Here we compare 14 films with (100) faces by their ionisation energy and mean nearest-neighbour distance. The values are not measured but calculated, with r2SCAN in GPAW 26.7.0.

```json
[
  {"crystal": "LiC(100)", "crystal structure": "Immm", "film": "5.4 Å", "ionisation energy (eV)": 6.180, "mean nearest-neighbour distance (Å)": 1.7107},
  {"crystal": "Cd2TeSe(100)", "crystal structure": "Pmn2_1", "film": "8.9 Å", "ionisation energy (eV)": 5.851, "mean nearest-neighbour distance (Å)": 2.6524},
  {"crystal": "Al2BAsP2(100)", "crystal structure": "Imm2", "film": "9.2 Å", "ionisation energy (eV)": 5.735, "mean nearest-neighbour distance (Å)": 2.1187},
  {"crystal": "Tl2CdGeTe4(100)", "crystal structure": "I-42m", "film": "4.2 Å", "ionisation energy (eV)": 5.310, "mean nearest-neighbour distance (Å)": 2.8750},
  {"crystal": "HfO2(100)", "crystal structure": "P4_2/nmc", "film": "3.6 Å", "ionisation energy (eV)": 6.402, "mean nearest-neighbour distance (Å)": 1.9863},
  {"crystal": "In2AsN(100)", "crystal structure": "Pmn2_1", "film": "5.8 Å", "ionisation energy (eV)": 5.325, "mean nearest-neighbour distance (Å)": 2.2288},
  {"crystal": "CsCrCl3(100)", "crystal structure": "C2/m", "film": "6.2 Å", "ionisation energy (eV)": 3.524, "mean nearest-neighbour distance (Å)": 2.6220},
  {"crystal": "BaCdAsF(100)", "crystal structure": "P4/nmm", "film": "8.8 Å", "ionisation energy (eV)": 3.619, "mean nearest-neighbour distance (Å)": 2.6238},
  {"crystal": "TaAs(100)", "crystal structure": "I4_1md", "film": "3.5 Å", "ionisation energy (eV)": 4.987, "mean nearest-neighbour distance (Å)": 2.5191},
  {"crystal": "AlGa4As5(100)", "crystal structure": "Imm2", "film": "6.0 Å", "ionisation energy (eV)": 5.367, "mean nearest-neighbour distance (Å)": 2.4441},
  {"crystal": "NaAlSi(100)", "crystal structure": "P4/nmm", "film": "12.3 Å", "ionisation energy (eV)": 3.429, "mean nearest-neighbour distance (Å)": 2.7064},
  {"crystal": "Ga2Te5(100)", "crystal structure": "I4/m", "film": "11.8 Å", "ionisation energy (eV)": 5.647, "mean nearest-neighbour distance (Å)": 2.6618},
  {"crystal": "Al3As2P(100)", "crystal structure": "I-4m2", "film": "4.0 Å", "ionisation energy (eV)": 5.963, "mean nearest-neighbour distance (Å)": 2.3410},
  {"crystal": "NaAlGe(100)", "crystal structure": "P4/nmm", "film": "8.3 Å", "ionisation energy (eV)": 3.294, "mean nearest-neighbour distance (Å)": 2.7252}
]
```

Of all the crystals listed, Tl2CdGeTe4(100) has the largest mean nearest-neighbour distance (2.8750 Å) and LiC(100) the smallest (1.7107 Å). There is a tendency for mean nearest-neighbour distance and ionisation energy to run in opposite directions: a larger mean nearest-neighbour distance generally comes with a lower ionisation energy.

The tendency has exceptions. One is Cd2TeSe(100), which has a larger mean nearest-neighbour distance than In2AsN(100) (2.6524 Å against 2.2288 Å) but an ionisation energy of 5.851 eV, higher than the 5.325 eV of In2AsN(100). With a mean nearest-neighbour distance of 2.6238 Å, BaCdAsF(100) is very close to Ga2Te5(100), at 2.6618 Å. The ionisation energy is another matter: 3.619 eV for BaCdAsF(100), 5.647 eV for Ga2Te5(100).